Table of elastic constant C12, elastic constant C11 and density for crystals of three elements

The table lists 7 crystals of three elements together with their elastic constant C12, elastic constant C11 and density, calculated with PET-OMAD-S in UPET 0.3.1.

```
crystal,C12 (GPa),C11 (GPa),density (g/cm³)
LiBi6Se8 (R-3),22,54.44,7.777
In6BiSb5 (P-4m2),22,77.59,5.943
Cd2SeS (P-4m2),34,81.69,5.285
ZnBeS2 (R3m),53,145.57,3.449
Zr3TiH8 (I4/mmm),132,156.48,5.380
Sc5InN6 (P-3m1),102,397.95,5.151
HfNbC2 (P-6m2),122,407.00,10.190
```

The elastic constant C11 ranges from 54.44 GPa for LiBi6Se8 to 407.00 GPa for HfNbC2. Crystals with a higher elastic constant C11 tend to have a higher elastic constant C12 as well. The tendency does not hold for Sc5InN6 and Zr3TiH8. With an elastic constant C11 of 397.95 GPa, Sc5InN6 exceeds Zr3TiH8 (156.48 GPa), but the elastic constant C12 of Sc5InN6, 102 GPa, is lower than that of Zr3TiH8, 132 GPa.